Results for crystals that contain copper: volume per atom, minimum direct gap and density

For this table we calculated the volume per atom, minimum direct gap and density of 18 crystals that contain copper, using AM05 as implemented in SIESTA. No calculation was needed for the mean atomic mass, because it is set by the formula of each crystal.

```
crystal,volume per atom (Å³),mean atomic mass (u),minimum direct gap (eV),density (g/cm³)
NaLi2CuO2 (I4mm),11.92,22,2.9,3.07
AlCuS2 (I-42d),18.44,39,2.0,3.48
ScCuS2 (I-42d),20.56,43,1.5,3.49
RbLi2CuO2 (I4mm),13.95,32,3.0,3.87
GaCuS2 (I-42d),18.70,49,1.0,4.38
CuAgCl2 (P3m1),22.44,61,0.7,4.48
CsCu2Br3 (Cmcm),29.31,83,1.8,4.72
CaCu2S2 (I4/mmm),16.26,46,1.1,4.72
CuAsSe2 (I-42d),25.08,74,0.5,4.91
CuAsSe2 (R3m),24.38,74,0.7,5.05
AlCuO2 (P6_3/mmc),10.00,31,2.6,5.08
Al2CuAgTe4 (I-4),29.12,92,1.2,5.25
CuBr (wurtzite),22.64,72,1.0,5.26
Cu2HgGeS4 (I-42m),19.95,66,0.2,5.50
CuI (wurtzite),27.42,95,1.7,5.77
Cu3N (ReO3 type),13.57,51,0.8,6.26
InCuO2 (R-3m),13.93,53,0.6,6.27
Li2TlCuO2 (I4mm),12.64,52,0.9,6.87
```

- At the upper end of the volume per atom range is CsCu2Br3, with 29.31 Å³. At the lower end is AlCuO2, with 10.00 Å³.
- There is a general trend in the table for the mean atomic mass to be higher where the volume per atom is larger.
- One exception is AlCuS2. Its volume per atom is larger than that of Li2TlCuO2 (18.44 Å³ against 12.64 Å³), yet its mean atomic mass is lower (39 u against 52 u).